## Calculated volume per atom, shear modulus and bulk modulus for crystals that contain silver

In the following table, 7 crystals that contain silver are compared by their volume per atom, shear modulus and bulk modulus. These values come from calculations with EAM in LAMMPS.

\begin{tabular}{lrrrr}
\hline
crystal & structure & volume per atom (Å³) & shear modulus (GPa) & bulk modulus (GPa) \\
\hline
Ag2Au7 & P-31m & 16.86 & 31 & 153.2 \\
Ag5AuPt6 & I4/mmm & 15.78 & 45 & 157.8 \\
CoAgAu2 & Pmm2 & 15.52 & 37 & 160.1 \\
AgAu2Pd3 & Amm2 & 15.84 & 39 & 166.7 \\
Ag2Au3Pt5 & P1 & 15.64 & 43 & 206.1 \\
AgMo7 & C2/m & 15.97 & 108 & 213.9 \\
Ta2Ag3W3 & R-3m & 17.02 & 84 & 247.8 \\
\hline
\end{tabular}

There is a general tendency for the bulk modulus and the shear modulus to rise together, so a higher bulk modulus usually comes with a higher shear modulus. An exception is AgAu2Pd3: its bulk modulus is higher than that of Ag5AuPt6 (166.7 GPa against 157.8 GPa), yet its shear modulus is lower (39 GPa against 45 GPa).